## Calculated elastic constant C33, bulk modulus and elastic constant C44 for crystals that contain silicon

Using MACE 0.3.16 and MACE-MPA-0, I worked out the elastic constant C33, bulk modulus and elastic constant C44 of 17 crystals that contain silicon. The results are gathered in the table.

| crystal | C33 (GPa) | bulk modulus (GPa) | C44 (GPa) |
|---|---|---|---|
| TaSi2BiO8 (I-4m2) | 414.84 | 192.07 | 56.84 |
| YAlOs3Si (P6_3/mmc) | 301.11 | 197.85 | 78.24 |
| CoNiSi2P2 (R3m) | 187.77 | 160.72 | 21.64 |
| Hf5Si4N (R-3m) | 202.62 | 141.73 | 104.61 |
| LaFePtSi2 (I-4m2) | 149.40 | 112.38 | 76.34 |
| ZnSiS3 (R3c) | 89.97 | 56.60 | 3.06 |
| NbSi3Ge2C2 (P3m1) | 225.10 | 130.00 | 23.04 |
| Li2HgSiSe4 (I-42m) | 43.19 | 31.15 | 17.65 |
| ThGaSi (I-4m2) | 179.64 | 107.35 | 66.88 |
| ZnSiO3 (R-3) | 259.68 | 170.73 | 19.84 |
| ZrSi5Ge2C4 (R3) | 232.48 | 117.08 | 47.12 |
| ZnAg2SiSe4 (I-4) | 52.83 | 49.19 | 14.54 |
| HfSi4C5 (I-4) | 254.60 | 189.38 | 114.57 |
| Si9Pb (I-4m2) | 107.54 | 73.29 | 36.35 |
| CoPdSi4 (I4_1/amd) | 183.70 | 155.62 | 26.87 |
| CoNiIrSi6 (P3m1) | 264.17 | 174.70 | 46.98 |
| TiSi2 (P6_222) | 446.35 | 169.21 | 109.27 |

The elastic constants C33 range from 43.19 GPa for Li2HgSiSe4 up to 446.35 GPa for TiSi2. I see a general tendency for the elastic constant C33 to be higher when the bulk modulus is higher. It is a tendency, not a law. CoNiSi2P2 and ZrSi5Ge2C4 break the pattern. With 160.72 GPa, CoNiSi2P2 has the higher bulk modulus (against 117.08 GPa for ZrSi5Ge2C4), while its elastic constant C33 of 187.77 GPa is lower than the 232.48 GPa of ZrSi5Ge2C4. A further case is HfSi4C5 compared with TiSi2. Here HfSi4C5 has the higher bulk modulus (189.38 GPa, against 169.21 GPa for TiSi2), and still its elastic constant C33 of 254.60 GPa is lower than the 446.35 GPa I obtained for TiSi2. ZnSiO3 and TiSi2 have almost the same bulk modulus, 170.73 GPa and 169.21 GPa, but clearly different elastic constants C33: 259.68 GPa and 446.35 GPa.